The net spin moments per atom in the following table are calculated values. They were obtained with LDA in FLEUR for 12 crystals of space group R-3m. The crystal structures were relaxed beforehand with PBEsol, a different method from the one used for these calculations. Keep in mind that the mean atomic mass is given by the formula. It is not an output of the calculations.

| crystal | net moment per atom (μB) | mean atomic mass (u) |
|---|---|---|
| ZnNiO2 | 0.0 | 39.0 |
| Al2Fe5 | 1.3 | 47.6 |
| CoNi | 1.1 | 58.8 |
| Ti2VMn4W | 0.0 | 68.8 |
| Co3Pd2 | 1.2 | 77.9 |
| CoPd | 1.1 | 82.7 |
| Fe6AgSn4 | 1.1 | 83.4 |
| TaNbCo4 | 0.0 | 84.9 |
| KGdTe2 | 1.8 | 112.9 |
| Co3Au3Sn2 | 0.4 | 125.6 |
| CoPt | 1.0 | 127.0 |
| EuCd | 3.6 | 132.2 |

The net spin moment per atom and the mean atomic mass vary here without any evident relation to each other.